**The density, band gap and volume per atom of crystals of space group Pnma**

The table below holds 8 crystals of space group Pnma. Its columns give the density, band gap and volume per atom. The values come from calculations with PBEsol in SIESTA.

```json
[
  {"crystal": "KNaTe", "density (g/cm³)": 3.153, "band gap (eV)": 2.0, "volume per atom (Å³)": 33.3},
  {"crystal": "Sr2Si", "density (g/cm³)": 3.501, "band gap (eV)": 0.3, "volume per atom (Å³)": 32.1},
  {"crystal": "KNaSe", "density (g/cm³)": 2.817, "band gap (eV)": 2.1, "volume per atom (Å³)": 27.7},
  {"crystal": "LaGe", "density (g/cm³)": 6.714, "band gap (eV)": 0.0, "volume per atom (Å³)": 26.2},
  {"crystal": "KNaS", "density (g/cm³)": 2.103, "band gap (eV)": 2.5, "volume per atom (Å³)": 24.8},
  {"crystal": "ZrIn", "density (g/cm³)": 7.529, "band gap (eV)": 0.0, "volume per atom (Å³)": 22.7},
  {"crystal": "FeP", "density (g/cm³)": 6.527, "band gap (eV)": 0.0, "volume per atom (Å³)": 11.0},
  {"crystal": "NiB", "density (g/cm³)": 7.288, "band gap (eV)": 0.0, "volume per atom (Å³)": 7.9}
]
```

The band gap and the density tend to move in opposite directions. A larger band gap mostly comes with a lower density. Split the table into two groups. The 3 crystals that contain potassium average 2.2 eV in band gap. The rest average 0.1 eV.